Calculated values of band gap and effective hole mass for 12 crystals of space group P-3m1 are collected in the table. The calculations used PBEsol in SIESTA. The mean atomic mass needs no calculation of the crystal, since the formula fixes it.

| crystal | band gap (eV) | hole mass (mₑ) | mean atomic mass (u) |
|---|---|---|---|
| LuGa2InO6 | 1.554 | 2.207 | 52.52 |
| SnSiO4 | 1.232 | 2.089 | 35.13 |
| MgPb2SeS2 | 0.379 | 0.232 | 96.97 |
| Pb2SeS | 1.130 | 0.255 | 131.36 |
| CaZn2As2 | 0.543 | 0.144 | 64.14 |
| MgAl2C2 | 1.632 | 0.600 | 20.46 |
| Ba2NaLiPd2H6 | 1.273 | 0.519 | 43.62 |
| Sc2GaInO6 | 2.099 | 0.661 | 37.04 |
| ScGa2InO6 | 2.062 | 2.027 | 39.52 |
| Sr3Hf2SnO9 | 4.194 | 1.176 | 58.84 |
| Ba3Hf2SnO9 | 4.255 | 1.137 | 68.78 |
| ScInN2 | 1.105 | 0.261 | 46.95 |

A tendency is clear: where the effective hole mass is larger, the band gap is mostly larger too. LuGa2InO6 runs against this: its effective hole mass is larger than that of Ba3Hf2SnO9 (2.207 mₑ against 1.137 mₑ), yet its band gap, 1.554 eV, is smaller than the 4.255 eV of Ba3Hf2SnO9. On average, the effective hole mass is 1.550 mₑ for the 6 crystals that contain oxygen and 0.335 mₑ for the others. Usually the band gaps from PBEsol fall below the measured ones.